## Computed bulk modulus and shear modulus for crystals of space group P4/mmm that contain tellurium

Listed below are 11 crystals of space group P4/mmm that contain tellurium together with their bulk modulus and shear modulus. These values were obtained from PET-OMat-S calculations in UPET 0.3.1. It should be kept in mind that the mean atomic mass follows from the composition and was not calculated.

| crystal | bulk modulus (GPa) | mean atomic mass (u) | shear modulus (GPa) |
|---|---|---|---|
| WTeO6 | 182.0 | 50.9 | 131 |
| Zn3PtTeSe3 | 74.9 | 94.5 | 32 |
| Zn2TeSe | 64.8 | 84.3 | 30 |
| CrCuTe2 | 63.4 | 92.7 | 23 |
| TeSeO2 | 57.2 | 59.6 | 38 |
| Mg3SnTe2S2 | 47.4 | 63.9 | 27 |
| GaSnTe2 | 43.6 | 110.9 | 17 |
| Li2AlPTe | 42.0 | 39.9 | 22 |
| NaSbTe2 | 40.3 | 100.0 | 11 |
| Li2GaPTe | 40.0 | 48.4 | 16 |
| Li2InPTe | 39.5 | 57.5 | 16 |

As a rule, though not without exceptions, the crystals with the higher shear modulus are also those with the higher bulk modulus. One exception is TeSeO2, compared with Zn2TeSe. Although the shear modulus of TeSeO2 is higher (38 GPa against 30 GPa), its bulk modulus (57.2 GPa) is lower than that of Zn2TeSe (64.8 GPa).